**Fermi velocity and volume per atom for a set of crystals of space group P4/mmm**

For 11 crystals of space group P4/mmm, the Fermi velocity and volume per atom below were calculated with PBEsol in Quantum ESPRESSO 7.5.

| crystal | mean Fermi velocity (×10⁵ m/s) | volume per atom (Å³) |
|---|---|---|
| MgNiH2 | 7.90 | 8.3 |
| FeNi3 | 2.74 | 10.6 |
| V2FeRu | 2.23 | 12.3 |
| TaCo2Ag | 4.17 | 13.1 |
| TiMo | 4.02 | 15.7 |
| Hf2NiRu | 4.12 | 16.0 |
| NbAg | 5.54 | 16.8 |
| ZrHfGe2 | 4.22 | 19.6 |
| ZnPtTeSe | 9.54 | 19.9 |
| Ga2TeS | 9.02 | 21.3 |
| GaTlBi2 | 9.51 | 27.4 |

At 9.54 ×10⁵ m/s, the Fermi velocity of ZnPtTeSe is the highest. At 2.23 ×10⁵ m/s, that of V2FeRu is the lowest. Crystals with a larger volume per atom mostly have a higher Fermi velocity. TiMo and MgNiH2 go against it. Although the volume per atom of TiMo (15.7 Å³) is larger than that of MgNiH2 (8.3 Å³), its Fermi velocity (4.02 ×10⁵ m/s) is lower than the 7.90 ×10⁵ m/s of MgNiH2. ZrHfGe2 and ZnPtTeSe nearly match in volume per atom (19.6 Å³, 19.9 Å³). In Fermi velocity they clearly do not (4.22 ×10⁵ m/s, 9.54 ×10⁵ m/s).